Calculated volume per atom, formation energy and density of crystals that contain tantalum

This table collects PBE results for the volume per atom, formation energy and density of 11 crystals that contain tantalum. I performed the calculations with CP2K. The column of mean atomic masses reflects only the composition given by each formula, not the calculations. I note that volumes from PBE tend to be slightly larger than measured ones, so the densities are slightly underestimated.

```
crystal     structure  volume per atom (Å³)  formation energy (eV/atom)  mean atomic mass (u)  density (g/cm³)
TaGeSnC          Pmm2                20.281                       0.589                    96            7.866
TaW2SiGe5          Cm                15.596                       0.002                   104           11.119
TaW2Mo           P2/m                16.416                      −0.085                   161           16.300
TaC           WC type                11.515                      −0.301                    96           13.913
TiTaV2Si8        C222                13.619                      −0.472                    46            5.643
TaNb3As2N2       Pmm2                14.406                      −0.586                    80            9.186
TaWMo2P4           Cm                14.945                      −0.666                    85            9.452
LaTaPb2O6        Pmm2                18.170                      −2.226                    83            7.587
TaAl2PO8           P2                 9.246                      −2.537                    33            5.895
Ta2O5            Pmm2                12.498                      −2.873                    63            8.388
LaTiTaO6         P312                13.746                      −3.202                    52            6.224
```

At the upper end of the density values lies TaW2Mo with 16.300 g/cm³. At the lower end lies TiTaV2Si8 with 5.643 g/cm³. A higher density mostly goes along with a higher mean atomic mass in this set.

An exception: TaNb3As2N2 has a higher density than TaGeSnC (9.186 g/cm³ against 7.866 g/cm³), yet its mean atomic mass of 80 u is lower than the 96 u of TaGeSnC. I find TaGeSnC less dense than TaNb3As2N2 despite its heavier atoms. The reason is the volume per atom, 20.281 Å³ for TaGeSnC against 14.406 Å³ for TaNb3As2N2, since density is the mean atomic mass divided by that volume. Among the crystals, 3 contain tungsten. Their mean density is 12.290 g/cm³, compared with 8.088 g/cm³ for the others.